For 9 crystals of three elements I calculated the mean nearest-neighbour distance, elastic constant C11, heat capacity at 300 K and Grüneisen parameter with PET-OMAD-S, running the calculations in UPET. The results are in the table that follows.

```
crystal      structure  mean nearest-neighbour distance (Å)  C11 (GPa)  isobaric heat capacity at 300 K (J/(K·mol of atoms))  Grüneisen parameter at 300 K
AlBiO3             R3c                                1.973      296.6                                                 19.40                         0.810
PdPtSi    half-Heusler                                2.450      242.6                                                 23.22                         2.118
AlIn2Sb3          P3m1                                2.740       81.5                                                 23.93                         0.944
HfPdSn    half-Heusler                                2.720      194.1                                                 24.25                         1.579
AgInTe2          I-42d                                2.768       53.2                                                 24.58                         1.088
HfInCu2        Heusler                                2.736      163.2                                                 24.72                         2.077
MgCdSe2           R-3m                                2.759      110.2                                                 24.79                         1.859
YInPd2         Heusler                                2.896      140.1                                                 25.19                         2.504
YInAu2         Heusler                                2.980      120.5                                                 25.41                         2.557
```

Of all the crystals here, YInAu2 has the largest mean nearest-neighbour distance (2.980 Å), while AlBiO3 has the smallest (1.973 Å). A higher heat capacity at 300 K usually goes with a larger mean nearest-neighbour distance here. HfPdSn and AlIn2Sb3 go against this: with 24.25 J/(K·mol of atoms) against 23.93 J/(K·mol of atoms), HfPdSn has the higher heat capacity at 300 K, while its mean nearest-neighbour distance (2.720 Å) is smaller than that of AlIn2Sb3 (2.740 Å).